For each of 13 point defects in crystals that contain molybdenum, the table gives the distance to the site's neighbours and maximum gap near the Fermi level, computed with GFN1-xTB using the tblite code.

\begin{tabular}{lrrrr}
\hline
crystal & crystal structure & defect & mean distance to neighbours (Å) & max. gap near the Fermi level (eV) \\
\hline
WMoSe2S2 & P3m1 & N-doped, cell of 36 atoms & 1.991 & 0.5 \\
W2MoS6 & Cm & V-doped, cell of 36 atoms & 2.372 & 0.8 \\
W2Mo2SeS7 & Cm & V-doped, cell of 24 atoms & 2.395 & 0.6 \\
W3MoS8 & Pmm2 & Nb-doped, cell of 24 atoms & 2.428 & 1.2 \\
WMo3S8 & Cm & Ta-doped, cell of 48 atoms & 2.439 & 0.9 \\
MoSe2 & – & 8.33\% V, sheet & 2.452 & 0.8 \\
MoS2 & P6\_3/mmc & P-doped, +1\% biaxial strain in the (0001) plane, cell of 24 atoms & 2.543 & 1.0 \\
WMo3Se5S3 & P3m1 & 6.67\% As & 2.574 & 0.8 \\
Mo4Se5S3 & Pm & 20\% As & 2.618 & 0.3 \\
Mo4SeS7 & Pm & 14.3\% As & 2.626 & 0.5 \\
MoSeS & P6\_3mc & Sb-doped, cell of 24 atoms & 2.827 & 0.7 \\
WMo3Se4S4 & R3m & Sb-doped, cell of 24 atoms & 2.838 & 0.9 \\
WMo2Se3S3 & Cm & Sb-doped, cell of 27 atoms & 2.848 & 0.9 \\
\hline
\end{tabular}

As far as this table goes, the distance to the site's neighbours and the maximum gap near the Fermi level seem to be unrelated.